# Computed maximum zone-centre phonon frequency without LO shift, minimum direct gap and refractive index across crystals that contain vanadium

Here we collect 14 crystals that contain vanadium and their maximum zone-centre phonon frequency without LO shift, minimum direct gap and refractive index. Every value was calculated with PBEsol, using VASP.

```
crystal   structure  max. phonon at Γ, no LO shift (cm⁻¹)  minimum direct gap (eV)  long-wavelength refractive index
Na3VO4        I-42m                                 821.5                    4.058                             1.637
MgV2O6         C2/m                                1009.2                    2.675                             2.030
LaVO4      I4_1/amd                                 869.0                    3.035                             2.064
Li2VCuS4      P-42m                                 499.0                    1.548                             2.067
LuVO4      I4_1/amd                                 905.1                    2.859                             2.122
VInO4      I4_1/amd                                 908.1                    2.529                             2.200
YVO4         I4_1/a                                 830.6                    2.720                             2.259
LuVO4        I4_1/a                                 824.8                    2.507                             2.315
YV2InO8         I-4                                 817.8                    2.041                             2.350
YV2AlO8         I-4                                 831.9                    2.061                             2.386
YV2GaO8         I-4                                 830.9                    1.843                             2.458
V2ZnO6         C2/m                                 912.9                    2.200                             2.500
VInO4          P2/c                                 805.2                    1.641                             2.632
VTl3Se4       I-43m                                 373.7                    1.508                             3.180
```

In terms of refractive index, Na3VO4 sits at the low end with 1.637 and VTl3Se4 at the high end with 3.180. There is a rough trend that the minimum direct gap is smaller where the refractive index is higher. V2ZnO6 and Li2VCuS4 do not follow this. The refractive index of V2ZnO6 is higher (2.500 versus 2.067), but its minimum direct gap of 2.200 eV is larger than the 1.548 eV of Li2VCuS4. In the series YV2AlO8 2.386, YV2GaO8 2.458, YV2InO8 2.350, only one element changes, moving down a group, but the refractive index neither rises nor falls all the way.